**The maximum zone-centre phonon frequency without LO shift, minimum optical phonon frequency and longitudinal speed of sound of crystals that contain molybdenum**

The table below lists the maximum zone-centre phonon frequency without LO shift, minimum optical phonon frequency and longitudinal speed of sound of 10 crystals that contain molybdenum, all calculated with PBEsol in the unnamed code.

| crystal | max. phonon at Γ, no LO shift (cm⁻¹) | min. optical phonon at Γ (cm⁻¹) | longitudinal speed of sound (km/s) |
|---|---|---|---|
| ThMoB4 (Cmmm) | 874.0 | 131.0 | 7.3 |
| Mo5B6 (Cmmm) | 782.7 | 116.8 | 8.4 |
| Ti2MoCN2 (I4mm) | 697.4 | 148.9 | 8.8 |
| TiMoCN (P4mm) | 691.4 | 127.6 | 8.7 |
| Nb5MoN6 (P-6m2) | 661.6 | 84.7 | 8.4 |
| HfTiMo2N4 (P2/m) | 641.3 | 131.6 | 7.9 |
| NbMoSi (Fmmm) | 459.5 | 146.2 | 6.9 |
| AlMo3 (P4/mmm) | 346.8 | 153.5 | 6.2 |
| CuMo (P4/mmm) | 257.6 | 166.2 | 5.6 |
| NbWMo2 (Heusler) | 250.1 | 187.8 | 5.9 |

Crystals with a higher longitudinal speed of sound tend to have a higher maximum zone-centre phonon frequency without LO shift as well. The tendency does not hold everywhere. Compared with ThMoB4, TiMoCN has a higher longitudinal speed of sound (8.7 km/s against 7.3 km/s) but a lower maximum zone-centre phonon frequency without LO shift (691.4 cm⁻¹ against 874.0 cm⁻¹). No crystal here exceeds Ti2MoCN2 in longitudinal speed of sound, which reaches 8.8 km/s, and none falls below CuMo, at 5.6 km/s.

It is worth keeping in mind that such calculations cannot tell whether every one of these crystals can be produced. Some of them are known only from theory.